Calculations with r2SCAN in the unnamed code gave the birefringence, elastic constant C12 and elastic constant C44 of the 11 crystals that contain zinc listed here.

```
crystal             birefringence, extraordinary less ordinary index  C12 (GPa)  C44 (GPa)
ZnAl2Se4 (I-4)                                                0.0040      30.97       38.7
ZrZnN2 (P3m1)                                                -0.2891     137.12       55.6
ZnS (wurtzite)                                                0.0237      58.93       29.6
ZnGa2O4 (spinel)                                              0.0000     160.88      119.0
ZnSnO3 (R-3)                                                 -0.0712     155.95       29.7
ZnAlGaSe4 (I-4)                                               0.0312      30.38       38.3
Zn2SiSnO6 (R3)                                               -0.0327     178.47      103.6
ZnTe (zinc blende)                                            0.0000      38.84       33.7
ZnS (R3m)                                                     0.0099      58.77       30.1
ZnBe3Se4 (P-43m)                                              0.0000      53.44       59.2
HfZn2SiO6 (R3)                                               -0.0308     180.70      113.3
```

Elastic constant C12 and birefringence tended to move in opposite directions: where the elastic constant C12 was higher, the birefringence was mostly lower. Against this tendency, the birefringence of ZnS (wurtzite) (0.0237) was higher than that of ZnTe (0.0000), even though its elastic constant C12 was higher (58.93 GPa against 38.84 GPa). ZnAlGaSe4 had the highest birefringence in the table (0.0312), and ZrZnN2 had the lowest birefringence (-0.2891).